**Calculated mean nearest-neighbour distances for crystals of space group C2**

Below you will find mean nearest-neighbour distances of 13 crystals of space group C2. The numbers come from PET-OMat-S calculations run in UPET 0.3.1. Mean atomic mass is listed for reference only. It comes from the formula, not from the calculations.

```
crystal	mean nearest-neighbour distance (Å)	mean atomic mass (u)
CdHg5Te6	2.744	156.7
CdHg5Se6	2.547	132.4
CdHg5S6	2.403	109.0
TiTa2Si3Ge3	2.619	79.1
ZrHfSi3Ge	2.672	71.1
VCoNi3Mo	2.526	63.7
Ti2SiGe3	2.620	57.0
TiNiSi2Ge2	2.537	51.3
ZrTiNb4N6	2.171	49.6
Nb2S5	2.300	49.4
KInP2S7	2.225	40.0
Si3Ge	2.373	39.2
TiSi2O6	1.653	22.2
```

Sorting by mean nearest-neighbour distance mostly sorts by mean atomic mass as well: crystals with a larger mean nearest-neighbour distance generally show a higher mean atomic mass. The trend breaks for Ti2SiGe3 and CdHg5S6. With 2.620 Å against 2.403 Å, the mean nearest-neighbour distance of Ti2SiGe3 is larger, while its mean atomic mass of 57.0 u is lower than the 109.0 u of CdHg5S6. The mean nearest-neighbour distance climbs steadily through CdHg5S6 2.403 Å, CdHg5Se6 2.547 Å, CdHg5Te6 2.744 Å, as one element moves down its group. Of all the crystals listed, CdHg5Te6 has the largest mean nearest-neighbour distance (2.744 Å) and TiSi2O6 the smallest (1.653 Å).